Survey of effective electron mass, formation energy and effective hole mass across crystals of four elements

Listed below are the effective electron mass, formation energy and effective hole mass of 9 crystals of four elements, as obtained from calculations at the PBE level with GPAW 26.7.0. The mean atomic mass is determined by the formula of each crystal and is therefore independent of the calculations.

| crystal | mean atomic mass (u) | electron mass (mₑ) | formation energy (eV/atom) | hole mass (mₑ) |
|---|---|---|---|---|
| MgCd2HgTe4 (Cm) | 120.0 | 0.06 | −0.495 | 0.164 |
| Zn4TeSeS2 (P1) | 66.5 | 0.12 | −0.666 | 0.263 |
| Zn2CdSeS2 (P3m1) | 64.4 | 0.11 | −0.695 | 0.345 |
| MgZn6CdS8 (P-42m) | 49.1 | 0.18 | −0.868 | 0.405 |
| Ga2Tl2Te3Se (Pma2) | 126.2 | 0.49 | −0.410 | 0.570 |
| ZrHfTiO6 (P3m1) | 46.0 | 1.98 | −3.152 | 0.713 |
| ScAl3Ga4S12 (R3) | 39.5 | 0.20 | −0.872 | 1.069 |
| Hf2GeSnO8 (Cmm2) | 56.4 | 0.40 | −2.471 | 1.897 |
| La2CrAlO6 (R-3) | 45.3 | 1.72 | −3.000 | 2.761 |

The effective electron mass ranges from 0.06 mₑ for MgCd2HgTe4 to 1.98 mₑ for ZrHfTiO6. For most pairs of crystals in the table, the one with the larger effective hole mass also has the larger effective electron mass. ScAl3Ga4S12 and Ga2Tl2Te3Se go against this tendency. ScAl3Ga4S12 has the larger effective hole mass of the two (1.069 mₑ against 0.570 mₑ). Yet its effective electron mass is smaller: 0.20 mₑ against 0.49 mₑ. Of the crystals in the table, 3 contain oxygen. Their effective electron mass averages 1.37 mₑ, against 0.19 mₑ for the others.